# Calculated degree of spin polarisation near the Fermi level, formation energy and density for a set of crystals of space group P4/mmm

For 8 crystals of space group P4/mmm, the degree of spin polarisation near the Fermi level, formation energy and density listed in the table are results of calculations carried out with VASP at the PBE level. Mean atomic masses are included for reference and follow from the formulas rather than from any calculation.

| crystal | degree of spin polarisation (%) | formation energy (eV/atom) | mean atomic mass (u) | density (g/cm³) |
|---|---|---|---|---|
| Mn2ZnCd | 62.4 | 0.185 | 72 | 7.667 |
| Ni7Au | 80.0 | 0.057 | 76 | 10.684 |
| NiPd | 77.0 | 0.030 | 83 | 10.355 |
| Ti4NiCu5 | 10.2 | -0.048 | 57 | 6.743 |
| InNi6Sn | 36.9 | -0.118 | 73 | 9.294 |
| NaGdGa6 | 5.6 | -0.244 | 75 | 6.270 |
| SrFeSe2N | 33.4 | -0.472 | 63 | 5.483 |
| BaCaV2O6 | 10.0 | -2.691 | 38 | 5.307 |

Of the crystals in the table, Ni7Au has the highest degree of spin polarisation near the Fermi level, at 80.0 %, while NaGdGa6 has the lowest, at 5.6 %. In most of these crystals a higher degree of spin polarisation near the Fermi level is matched by a higher density, although this holds as a tendency rather than a rule. One departure from the trend concerns Mn2ZnCd and InNi6Sn. Although the degree of spin polarisation near the Fermi level of Mn2ZnCd is higher, at 62.4 % compared with 36.9 %, its density is lower, 7.667 g/cm³ against 9.294 g/cm³.